We computed the longitudinal speed of sound, bulk modulus and elastic constant C44 of 11 crystals of three elements at the PBEsol+D3 level in SIESTA, and the table gathers the values.

| crystal | structure | longitudinal speed of sound (km/s) | bulk modulus (GPa) | C44 (GPa) |
|---|---|---|---|---|
| Zn4TeS3 | P3m1 | 4.8 | 78 | 20 |
| LiZnP | half-Heusler | 6.1 | 71 | 61 |
| Ga3InAs4 | P-43m | 4.7 | 70 | 48 |
| Zn4TeSe3 | P-43m | 4.2 | 69 | 31 |
| Al2SbAs | P3m1 | 5.2 | 63 | 26 |
| LiZnAs | half-Heusler | 5.0 | 62 | 51 |
| SrCaS2 | P4/mmm | 5.8 | 58 | 29 |
| GaAlSb2 | P3m1 | 4.4 | 55 | 24 |
| KPbF3 | cubic perovskite | 3.8 | 51 | 2 |
| MgCdTe2 | R3m | 3.4 | 41 | 10 |
| AlTlSe2 | I4/mcm | 3.1 | 37 | 18 |

The bulk modulus ranges from 37 GPa for AlTlSe2 to 78 GPa for Zn4TeS3. Broadly, where the longitudinal speed of sound is higher, the bulk modulus is higher too. SrCaS2 and Ga3InAs4 run against this pattern. SrCaS2 has the higher longitudinal speed of sound (5.8 km/s vs. 4.7 km/s), and still its bulk modulus, 58 GPa, is lower than the 70 GPa found for Ga3InAs4. The 4 crystals that contain zinc have a mean bulk modulus of 70 GPa, compared with 54 GPa for the rest.